Using SevenNet-l3i5 within SevenNet, we calculated the density, formation energy and volume per atom of 11 crystals that contain nitrogen. The results are collected in the table. Unlike the other columns, the mean atomic mass is determined by the formula alone and not by the calculations.

\begin{tabular}{lrrrr}
\hline
crystal & mean atomic mass (u) & density (g/cm³) & formation energy (eV/atom) & volume per atom (Å³) \\
\hline
NbWCN (Fdd2) & 75.69 & 11.51 & -0.4638 & 10.92 \\
Y2InN3 (Immm) & 55.78 & 6.48 & -1.0543 & 14.29 \\
Zr2HfAlN4 (Pmm2) & 55.49 & 8.10 & -1.4702 & 11.38 \\
AlIn3N4 (Cm) & 53.43 & 6.08 & -0.2852 & 14.60 \\
Nb2CN (Pmmm) & 52.96 & 7.81 & -0.7403 & 11.25 \\
YScIn2N4 (P1) & 52.44 & 6.64 & -0.7708 & 13.12 \\
HfTiV2N4 (P2/m) & 48.03 & 8.23 & -1.4101 & 9.69 \\
Na3Ga2In3N6 (P-6) & 45.49 & 5.04 & 0.1492 & 15.00 \\
Zn3MoN4 (Pmn2\_1) & 43.51 & 5.77 & -0.2266 & 12.53 \\
TiMoN2 (P4/mmm) & 42.96 & 7.19 & -0.9525 & 9.92 \\
B2SbN3 (Cmc2\_1) & 30.90 & 5.18 & -0.3691 & 9.90 \\
\hline
\end{tabular}

The data indicate an inverse tendency: where the formation energy is higher, the density is mostly lower. A counterexample is given by NbWCN and Y2InN3. With a formation energy of -0.4638 eV/atom, NbWCN exceeds Y2InN3 (-1.0543 eV/atom) in this respect, but its density, 11.51 g/cm³, is higher than the 6.48 g/cm³ found for Y2InN3. The formation energy ranges from -1.4702 eV/atom for Zr2HfAlN4 to 0.1492 eV/atom for Na3Ga2In3N6.